Calculated Fermi velocity, density of states near the Fermi level, volume per atom and density of elemental crystals

Below are 10 elemental crystals with their Fermi velocity, density of states near the Fermi level, volume per atom and density. All values were calculated with rSCAN using GPAW 26.7.0.

| crystal | structure | mean Fermi velocity (×10⁵ m/s) | DOS within 0.2 eV of the Fermi level (states/eV per atom) | volume per atom (Å³) | density (g/cm³) |
|---|---|---|---|---|---|
| Ag | hcp | 13.72 | 0.266 | 17.302 | 10.352 |
| Ag | bcc | 14.37 | 0.272 | 17.410 | 10.289 |
| Al | hcp | 15.40 | 0.383 | 16.123 | 2.779 |
| Li | hcp | 8.33 | 0.462 | 21.244 | 0.542 |
| Sb | hcp | 11.29 | 0.658 | 27.172 | 7.441 |
| Hf | hcp | 4.62 | 0.665 | 22.352 | 13.260 |
| Ru | hcp | 6.65 | 0.796 | 13.470 | 12.460 |
| Ti | hcp | 3.16 | 0.903 | 17.165 | 4.631 |
| Rh | hcp | 3.83 | 1.671 | 13.917 | 12.278 |
| Ru | bcc | 3.89 | 1.849 | 13.926 | 12.052 |

Where the Fermi velocity is higher, the density of states near the Fermi level is mostly lower. Al and Ag (hcp) do not fit. The Fermi velocity is higher for Al (15.40 ×10⁵ m/s against 13.72 ×10⁵ m/s), while the density of states near the Fermi level of Al is higher (0.383 states/eV per atom against 0.266 states/eV per atom). The highest density of states near the Fermi level in the table belongs to Ru (bcc) (1.849 states/eV per atom), the lowest to Ag (hcp) (0.266 states/eV per atom).